### The density and density of states near the Fermi level of crystals of space group C2/m that contain ruthenium

Here we have 9 crystals of space group C2/m that contain ruthenium. For each one the table gives the density and density of states near the Fermi level. These are calculated values, from r2SCAN runs in VASP.

```
crystal	density (g/cm³)	DOS within 0.2 eV of the Fermi level (states/eV per atom)
Al2FeRuO6	4.20	0.352
Al4CuRu	5.46	0.203
Al3Cu3Ru4	8.67	0.719
ZrRu3N4	9.11	0.479
HfRu3N4	10.82	0.593
Ru2Mo	11.58	0.788
RhRu	12.40	1.103
PtRu2	15.54	0.917
Ir5Ru	20.75	0.833
```

Now compare density of states near the Fermi level and density. Crystals with a higher density of states near the Fermi level mostly have a higher density as well. This is a tendency, not a strict rule. Not every pair follows the trend. For RhRu the density of states near the Fermi level is 1.103 states/eV per atom and the density is 12.40 g/cm³. For Ir5Ru they are 0.833 states/eV per atom and 20.75 g/cm³. So RhRu has the higher density of states near the Fermi level, but its density is lower.